Listed: 6 films that contain calcium, with their surface energy, band gap, ionisation energy and mean nearest-neighbour distance from r2SCAN+D3(BJ)-ATM calculations in the unnamed code.

<table>
<tr><th>crystal</th><th>crystal structure</th><th>film</th><th>surface energy (J/m²)</th><th>band gap (eV)</th><th>ionisation energy (eV)</th><th>mean nearest-neighbour distance (Å)</th></tr>
<tr><td>SrCaZn4P4(010)</td><td>C2/m</td><td>4.0 Å</td><td>0.88</td><td>1.934</td><td>4.42</td><td>2.451</td></tr>
<tr><td>SrCa4O5(010)</td><td>C2/m</td><td>5.1 Å</td><td>1.87</td><td>1.831</td><td>3.29</td><td>2.313</td></tr>
<tr><td>Ca2NCl(11-20)</td><td>R-3m</td><td>9.0 Å</td><td>1.23</td><td>1.420</td><td>2.92</td><td>2.432</td></tr>
<tr><td>KCaCO3F(11-20)</td><td>P-6m2</td><td>5.2 Å</td><td>0.60</td><td>4.708</td><td>5.96</td><td>1.769</td></tr>
<tr><td>Ca2Ge3O8(110)</td><td>C2/m</td><td>5.1 Å</td><td>1.02</td><td>3.815</td><td>7.25</td><td>1.838</td></tr>
<tr><td>CaSO4(100)</td><td>Cmcm</td><td>10.5 Å</td><td>0.45</td><td>6.448</td><td>7.76</td><td>1.621</td></tr>
</table>

Band gap and surface energy mostly run opposite: a larger band gap usually means a lower surface energy. Counterexample: SrCa4O5(010) and Ca2NCl(11-20). Band gap: 1.831 eV and 1.420 eV. Surface energy: 1.87 J/m² and 1.23 J/m². So SrCa4O5(010) has the larger band gap and yet the higher surface energy.